**C-axis product of resistivity and mean free path, c-axis Drude plasma energy and mean nearest-neighbour distance of crystals that contain rhodium**

Here are 7 crystals that contain rhodium. The columns show c-axis product of resistivity and mean free path, c-axis Drude plasma energy and mean nearest-neighbour distance. These are calculated values. The method is r2SCAN, and the program is the unnamed code. The atomic mass column needs no calculation. The formula fixes it.

```
crystal            c-axis product of resistivity and mean free path (×10⁻¹⁶ Ω m²)  mean atomic mass (u)  c-axis Drude plasma energy (eV)  mean nearest-neighbour distance (Å)
Al3RhRu2 (P4/mmm)                                                           10.36                 64.33                            5.836                               2.5697
AuRh (P4/nmm)                                                               15.75                149.94                            4.263                               2.6974
TaRh (P4/nmm)                                                               15.91                141.93                            3.663                               2.6143
Al3Cu2Rh (P4/mmm)                                                            9.51                 51.82                            5.667                               2.5638
TaRh (P4/mmm)                                                                6.25                141.93                            7.593                               2.7825
Al3RhIr2 (P4/mmm)                                                           25.95                 94.72                            4.234                               2.5830
Al3Ni2Rh (P4/mmm)                                                            9.81                 50.21                            5.794                               2.5034
```

The c-axis product of resistivity and mean free path tends to go against the c-axis Drude plasma energy. Crystals whose c-axis Drude plasma energy is higher mostly have a c-axis product of resistivity and mean free path that is smaller. An exception is Al3RhRu2 compared with Al3Cu2Rh. Its c-axis Drude plasma energy is higher: 5.836 eV versus 5.667 eV. Its c-axis product of resistivity and mean free path is larger: 10.36 ×10⁻¹⁶ Ω m² versus 9.51 ×10⁻¹⁶ Ω m². The top value of the c-axis Drude plasma energy belongs to TaRh (P4/mmm): 7.593 eV. The bottom value belongs to TaRh (P4/nmm): 3.663 eV.